### Crystals of space group I4_1/amd: density and Drude plasma energy

Each row holds one of 10 crystals of space group I4_1/amd. The columns give the density and Drude plasma energy, calculated with PBE in VASP 6.6.1.

| crystal | density (g/cm³) | Drude plasma energy (eV) |
|---|---|---|
| Sn | 7.0 | 8.9 |
| LiAg | 5.8 | 6.7 |
| CoCu | 8.9 | 6.1 |
| FeNi | 8.4 | 5.9 |
| FeCu | 8.4 | 5.7 |
| NiPt | 15.7 | 5.2 |
| CuPt | 15.3 | 4.3 |
| NbAl | 5.9 | 4.2 |
| NiCu | 8.9 | 3.7 |
| TiAl | 3.8 | 2.7 |

Sn has the highest Drude plasma energy, with 8.9 eV. TiAl has the lowest, with 2.7 eV. No clear link between the density and the Drude plasma energy appears in these data. LiAg and NbAl have nearly the same density, at 5.8 g/cm³ and 5.9 g/cm³. Their values of the Drude plasma energy differ clearly, at 6.7 eV and 4.2 eV. With PBE, volumes are usually a little too large. This makes the densities a little too low.